The table below lists 17 point defects in crystals that contain aluminium with their maximum atomic spin moment and maximum gap near the Fermi level, all calculated with LDA in CP2K. The crystal structures used here had been relaxed beforehand with PBEsol.

```
crystal,crystal structure,defect,max. spin moment of an atom (μB),max. gap near the Fermi level (eV)
Y3AlO6,R3,"Zn-doped, cell of 40 atoms",0.1,4.2
Al4C3,R-3m,"C vacancy (6-fold site), +1.5% biaxial strain in the (0001) plane, cell of 48 atoms",0.2,0.7
Al3GaB2N6,Cm,"Pb-doped, cell of 36 atoms",0.3,1.9
AlN,wurtzite,"Ge-doped, cell of 36 atoms",0.4,3.4
Mg3Al2N4,C2/c,"Al vacancy, cell of 35 atoms",0.5,2.6
AlBiO3,R3c,"Ge-doped, cell of 40 atoms",0.5,1.7
AlCuCl4,P-42c,"Si-doped, cell of 24 atoms",0.5,1.3
V3Al3N8,Pm,"N vacancy (site 8 of 8), cell of 27 atoms",0.5,0.8
CsAlO2,Fd-3m,"Sn-doped, cell of 32 atoms",0.6,2.7
AlPO4,I-4,"Al vacancy, −1% biaxial strain in the (001) plane, cell of 29 atoms",0.6,4.6
GaAl3N4,P-43m,"Ga vacancy, cell of 31 atoms",0.7,2.7
AlGa2BN4,Pm,"B vacancy, cell of 31 atoms",0.7,2.2
Al3GaO6,Cm,"middle pair of N dopants, cell of 30 atoms",0.9,2.4
Ca4Al6O13,I-43m,7.69% N,0.9,2.3
AlGaO3,C2/m,16.7% Ti,0.9,3.3
AlIn2Sb3,Cm,12.5% Ti,1.1,0.2
La2AlFeO6,R-3,"La vacancy, cell of 39 atoms",4.0,0.3
```

For this set of crystals, knowing the maximum gap near the Fermi level tells us little about the maximum atomic spin moment.